**Calculated surface energy and mean nearest-neighbour distance of films with (10-10) faces**

The data set covers 10 films with (10-10) faces. For each of them the surface energy and mean nearest-neighbour distance were calculated in UPET with PET-OMAD-S, and the results are listed in the table.

```
crystal,crystal structure,film,surface energy (J/m²),mean nearest-neighbour distance (Å)
CsRbCl2(10-10),P-3m1,12.0 Å,0.15,3.228
CdTe(10-10),wurtzite,16.2 Å,0.23,2.778
Pb3Te2Se(10-10),P-3m1,7.7 Å,0.42,2.966
CuAuSn2(10-10),P-3m1,14.7 Å,0.75,2.640
Al3Cu(10-10),P-3m1,4.8 Å,0.77,2.536
CuSn(10-10),NiAs type,3.6 Å,0.79,2.536
RhTe2(10-10),CdI2 type,16.9 Å,0.80,2.613
TaN(10-10),P-62m,12.1 Å,2.49,2.070
RhB(10-10),NiAs type,8.7 Å,2.69,2.065
Hf2TiN3(10-10),P-3m1,5.5 Å,2.86,2.022
```

The mean nearest-neighbour distances and surface energies in the table broadly move in opposite directions, so that a crystal with a larger mean nearest-neighbour distance usually has a lower surface energy. An example that runs the other way is RhTe2(10-10), whose mean nearest-neighbour distance of 2.613 Å is larger than the 2.536 Å of Al3Cu(10-10), while its surface energy, 0.80 J/m², is higher than the 0.77 J/m² found for Al3Cu(10-10). Of all entries, CsRbCl2(10-10) has the largest mean nearest-neighbour distance, at 3.228 Å, while Hf2TiN3(10-10) has the smallest mean nearest-neighbour distance, at 2.022 Å.